The surface energy, band gap and mean nearest-neighbour distance shown for the following 9 films with (0001) faces were obtained by calculation, with PBE+D3(BJ) as the method and CP2K as the code.

| crystal | crystal structure | film | surface energy (J/m²) | band gap (eV) | mean nearest-neighbour distance (Å) |
|---|---|---|---|---|---|
| SiO2(0001) | P3_221 | 9.1 Å | 2.4 | 3.94 | 1.596 |
| Si3N4(0001) | P6_3/m | 5.9 Å | 3.0 | 2.53 | 1.665 |
| GeO2(0001) | P3_121 | 5.8 Å | 1.8 | 2.04 | 1.708 |
| Ge3N4(0001) | P6_3/m | 4.7 Å | 2.2 | 0.32 | 1.806 |
| AlGaO3(0001) | R-3 | 8.8 Å | 1.4 | 3.53 | 1.870 |
| SnO2(0001) | P3_121 | 10.4 Å | 1.0 | 1.54 | 1.965 |
| In2O3(0001) | R-3c | 4.9 Å | 1.4 | 1.12 | 2.061 |
| Te(0001) | P3_121 | 6.0 Å | 0.4 | 0.61 | 3.077 |
| BaSn3(0001) | P6_3/mmc | 5.4 Å | 0.6 | 0.00 | 3.265 |

Among these crystals, Si3N4(0001) has the highest surface energy (3.0 J/m²) and Te(0001) the lowest (0.4 J/m²). As a rule, the surface energy is lower where the mean nearest-neighbour distance is larger, though the trend is not strict. One exception is Si3N4(0001). Its mean nearest-neighbour distance of 1.665 Å is larger than the 1.596 Å of SiO2(0001), but its surface energy, 3.0 J/m², is higher than that of SiO2(0001), 2.4 J/m².